Minimum direct gaps across a set of crystals that contain nitrogen

Using Quantum ESPRESSO 7.5 with WC, the minimum direct gaps were calculated for 8 crystals that contain nitrogen. The table below shows what came out. Before these calculations, the crystal structures had been relaxed with PBE. The mean atomic mass is not a result of the calculations. It follows directly from the chemical formula.

| crystal | structure | mean atomic mass (u) | minimum direct gap (eV) |
|---|---|---|---|
| Si3N4 | P6_3/m | 20.04 | 4.3 |
| ZrSi5N8 | I-4 | 24.55 | 3.2 |
| AlGa2N3 | P-3m1 | 34.74 | 2.3 |
| Sc8AlGaN10 | R-3m | 29.82 | 1.1 |
| TiCdSbN | P3m1 | 74.01 | 0.7 |
| YInN2 | P4/nmm | 57.94 | 0.7 |
| AlGaIn2N4 | P3m1 | 47.80 | 0.4 |
| GaInN2 | Cm | 53.14 | 0.3 |

Comparing any two crystals in the table, the one with the larger minimum direct gap will usually have the lower mean atomic mass. This is a general pattern rather than a rule without exceptions. TiCdSbN does not follow this pattern. Its minimum direct gap of 0.7 eV is larger than the 0.3 eV of GaInN2, yet its mean atomic mass, 74.01 u, is higher than that of GaInN2 (53.14 u). It helps to compare groups. Among the 3 crystals that contain indium, the minimum direct gap averages 0.5 eV, whereas the remaining crystals average 2.3 eV.